Films that contain silicon: work function, mean nearest-neighbour distance and surface energy

The table below gives work function, mean nearest-neighbour distance and surface energy for 20 films that contain silicon, calculated with r2SCAN using VASP 6.6.1.

| crystal | crystal structure | film | work function (eV) | mean nearest-neighbour distance (Å) | surface energy (J/m²) |
|---|---|---|---|---|---|
| TiTaSi4(110) | F222 | 6.2 Å | 4.23 | 2.44 | 2.564 |
| HfSi(001) | Pnma | 5.2 Å | 4.16 | 2.54 | 2.476 |
| NiSi(001) | Pmmn | 9.4 Å | 4.61 | 2.34 | 2.025 |
| ZrIr2MoSi2(100) | Pmn2_1 | 5.7 Å | 4.53 | 2.46 | 2.728 |
| Ni2PtSi4(11-20) | R-3m | 3.7 Å | 5.10 | 2.26 | 1.562 |
| Mg2Cu3Si(10-10) | P6_3/mmc | 4.3 Å | 3.94 | 2.52 | 1.332 |
| NiRuSi2(010) | Pmn2_1 | 10.9 Å | 4.60 | 2.32 | 2.931 |
| SrAlSi(11-20) | P-6m2 | 4.2 Å | 3.43 | 2.68 | 0.992 |
| W2Si3Ge(010) | Amm2 | 9.1 Å | 4.36 | 2.52 | 2.231 |
| CoNiPdSi6(100) | Imm2 | 3.8 Å | 4.60 | 2.31 | 1.368 |
| BSi2As(110) | I-42d | 5.4 Å | 4.64 | 2.04 | 1.638 |
| CeCu2Si2(100) | I4/mmm | 8.1 Å | 3.91 | 2.48 | 1.758 |
| Pd2SiGe(010) | Pmc2_1 | 12.3 Å | 4.34 | 2.44 | 1.625 |
| CoNiSi4(11-20) | R-3m | 3.8 Å | 4.71 | 2.28 | 1.665 |
| Ru2SiGe(001) | P2_1 | 9.5 Å | 4.61 | 2.40 | 2.313 |
| ZrSiS(100) | P4/nmm | 8.9 Å | 4.54 | 2.56 | 1.766 |
| HfPtSi2(010) | Pmn2_1 | 17.1 Å | 3.82 | 2.52 | 1.851 |
| PdPtSi2(010) | Pmn2_1 | 11.1 Å | 4.90 | 2.41 | 1.649 |
| Pt2SiGe(100) | Pmn2_1 | 5.4 Å | 4.87 | 2.41 | 1.386 |
| W2MoSi6(100) | Fmmm | 6.8 Å | 4.26 | 2.54 | 2.379 |

Of the crystals listed, Ni2PtSi4(11-20) has the largest work function (5.10 eV) and SrAlSi(11-20) the smallest (3.43 eV). As a rule, the work function is smaller where the mean nearest-neighbour distance is larger. This is a tendency, not a strict law. Compare ZrSiS(100) with CeCu2Si2(100). Although ZrSiS(100) has the larger mean nearest-neighbour distance (2.56 Å, against 2.48 Å), its work function of 4.54 eV is larger than the 3.91 eV of CeCu2Si2(100). PdPtSi2(010) and CoNiPdSi6(100) also go against the tendency. The mean nearest-neighbour distance of PdPtSi2(010) is 2.41 Å and that of CoNiPdSi6(100) is 2.31 Å, while their work functions are 4.90 eV and 4.60 eV, so the work function of PdPtSi2(010) is larger. If you separate the 5 crystals that contain nickel from the others, their mean work function is 4.72 eV, against 4.30 eV for the remainder.